Results for crystals of space group P-1: net spin moment per atom, band gap and lattice parameter b

Each row of the table is one of 7 crystals of space group P-1. The columns hold net spin moment per atom, band gap and lattice parameter b, and these were computed in the unnamed plane-wave code with r2SCAN.

| crystal | net moment per atom (μB) | band gap (eV) | b (Å) |
|---|---|---|---|
| TaNbV2Se8 | 0.335 | 0.000 | 6.669 |
| Ta2NbVSe8 | 0.261 | 0.000 | 6.790 |
| Ba2LaRuO6 | 0.300 | 0.984 | 6.026 |
| Zn2CuAs2O8 | 0.077 | 1.602 | 5.303 |
| Nb2Cu3O8 | 0.231 | 0.712 | 5.468 |
| MgMnW2O8 | 0.417 | 1.704 | 5.717 |
| Li2CuW2O8 | 0.077 | 1.102 | 5.452 |

The lattice parameter b and the net spin moment per atom tend to move together. A crystal with a larger lattice parameter b usually has a larger net spin moment per atom as well. The tendency does not hold everywhere. Take Ta2NbVSe8 and MgMnW2O8. The lattice parameter b of Ta2NbVSe8 is 6.790 Å and that of MgMnW2O8 is 5.717 Å, so Ta2NbVSe8 has the larger lattice parameter b. Even so, the net spin moment per atom of Ta2NbVSe8 is smaller than that of MgMnW2O8, 0.261 μB compared with 0.417 μB.

It helps to look at a subset. Among the crystals, 3 contain copper. Their mean net spin moment per atom is 0.128 μB, against 0.328 μB for the remaining ones. Nb2Cu3O8 and Li2CuW2O8 have nearly the same lattice parameter b, 5.468 Å and 5.452 Å. Their values of net spin moment per atom, however, differ clearly: 0.231 μB against 0.077 μB.